This table holds calculated longitudinal speed of sound and bulk modulus for 15 crystals that contain barium. The calculations were done in the unnamed code at the r2SCAN level. The mean atomic mass in the table is not a result of the calculations. It follows directly from the formula.

```
crystal                    mean atomic mass (u)  longitudinal speed of sound (km/s)  bulk modulus (GPa)
BaTaO3 (cubic perovskite)                 73.26                               6.066              195.78
BaTi2PbO6 (Fm-3m)                         53.63                               6.844              186.78
Ba2ZrTaO6 (Fm-3m)                         64.28                               6.381              177.03
BaCaHf2O6 (P4/mmm)                        63.04                               6.369              172.87
BaSrZrTiO6 (I-4)                          46.00                               7.256              169.42
BaLaZr2O6 (Fm-3m)                         55.47                               6.225              168.77
Ba2ZrHfO6 (P4/mmm)                        64.04                               6.519              167.19
Ba2ZrSnO6 (P4/mmm)                        58.06                               6.664              160.94
BaPbO3 (cubic perovskite)                 78.51                               5.124              120.68
Ba2LiReO6 (Fm-3m)                         56.38                               4.776               94.31
BaCd2P2 (P-3m1)                           84.82                               4.330               56.08
BaZrS3 (Pnma)                             64.95                               4.656               53.58
BaSrAsCl (P4/mmm)                         83.83                               3.984               36.55
BaCaLi2Bi2 (P-3m1)                       101.54                               3.420               32.30
BaSrBiCl (P4/mmm)                        117.34                               3.203               28.70
```

- In most cases, the crystals with a higher longitudinal speed of sound are also those with a higher bulk modulus.
- The tendency does not hold for Ba2ZrSnO6 and BaTaO3. With 6.664 km/s against 6.066 km/s, Ba2ZrSnO6 has the higher longitudinal speed of sound, but with 160.94 GPa against 195.78 GPa, its bulk modulus is lower.
- The highest bulk modulus in the table belongs to BaTaO3, at 195.78 GPa. The lowest belongs to BaSrBiCl, at 28.70 GPa.